**Band gap and formation energy of crystals that contain oxygen**

Using ABINIT 10.8.3 at the PBE level, we obtained the band gap and formation energy of 9 crystals that contain oxygen, as listed below. From the formula alone, the mean atomic mass is fixed, so it is not a computed result.

| crystal | structure | band gap (eV) | mean atomic mass (u) | formation energy (eV/atom) |
|---|---|---|---|---|
| Al2Ga2GeO8 | Cm | 2.76 | 30.31 | -2.2085 |
| AlCuO2 | P3m1 | 0.00 | 30.63 | -1.5797 |
| NaCuO | half-Heusler | 0.00 | 34.18 | -0.4242 |
| NaYO2 | R-3m | 4.22 | 35.97 | -2.7684 |
| Mg2HfTiO6 | P4/mmm | 0.64 | 37.10 | -2.5120 |
| Sr2TiSnO6 | Fm-3m | 3.13 | 43.78 | -2.6294 |
| Sr2HfTiO6 | Fm-3m | 2.56 | 49.76 | -3.2157 |
| InCuO2 | P6_3/mmc | 0.18 | 52.59 | -1.0886 |
| BaSrZrSnO6 | Pmmm | 3.14 | 53.09 | -2.6981 |

A mean band gap of 0.06 eV is found for the 3 crystals that contain copper, and one of 2.74 eV for all others. With few exceptions, the formation energy is lower where the band gap is larger. One departure from this trend involves Sr2TiSnO6 and Sr2HfTiO6: although the band gap of Sr2TiSnO6 is larger (3.13 eV versus 2.56 eV), its formation energy, -2.6294 eV/atom, is higher than that of Sr2HfTiO6, -3.2157 eV/atom.